Below are BLYP+D4 values of volume per atom and density for 7 elemental crystals, all calculated with VASP 6.6.1.

```
crystal,structure,volume per atom (Å³),density (g/cm³)
I,Cmce,40.37,5.22
Sb,R-3m,31.19,6.48
Sb,Pm-3m,29.84,6.78
Zr,hcp,23.56,6.43
Ge,Cmmm,19.70,6.12
Nb,fcc,18.80,8.21
V,P-1,13.29,6.37
```

No clear trend connects density with volume per atom in this set. Density follows from two quantities: the mean atomic mass and the volume per atom. Their ratio, in u per Å³, becomes g/cm³ when multiplied by 1.6605. Sb (R-3m) and V have nearly the same density, 6.48 g/cm³ and 6.37 g/cm³, but their volume per atom differs clearly, 31.19 Å³ against 13.29 Å³.